We report the defect formation energy and maximum shift of a host atom of 7 lithium vacancies. The values were obtained from PET-OMat-S calculations in UPET.

| crystal | crystal structure | defect | defect formation energy (eV) | max. shift of a host atom (Å) |
|---|---|---|---|---|
| LiMnPd2 | Heusler | Li vacancy, cell of 31 atoms | 1.6 | 0.031 |
| LiFeP | P4/nmm | Li vacancy, cell of 23 atoms | 1.4 | 0.042 |
| LiAlAg2 | Heusler | Li vacancy, cell of 31 atoms | 1.3 | 0.071 |
| Li2HgI4 | P-42m | Li vacancy, cell of 27 atoms | 3.0 | 0.139 |
| Li2Ga4PtRh | R-3m | Li vacancy, cell of 31 atoms | 0.6 | 0.177 |
| Li15Si4 | I-43d | Li vacancy (13-fold site), cell of 37 atoms | 1.1 | 0.416 |
| LiGa | Fd-3m | Li vacancy, cell of 31 atoms | 0.1 | 0.489 |

On the whole, the maximum shift of a host atom and the defect formation energy move in opposite directions, with a larger maximum shift of a host atom mostly matching a lower defect formation energy. A departure from this pattern appears for the Li vacancy in Li2HgI4 and the Li vacancy in LiFeP. The maximum shift of a host atom is larger for the Li vacancy in Li2HgI4 (0.139 Å) than for the Li vacancy in LiFeP (0.042 Å), yet the defect formation energy is higher for the Li vacancy in Li2HgI4 (3.0 eV) than for the Li vacancy in LiFeP (1.4 eV). Across the table, the maximum shift of a host atom spans from 0.031 Å for the Li vacancy in LiMnPd2 up to 0.489 Å for the Li vacancy in LiGa.

All defects are neutral. Their energies refer to atoms exchanged with the pure elements.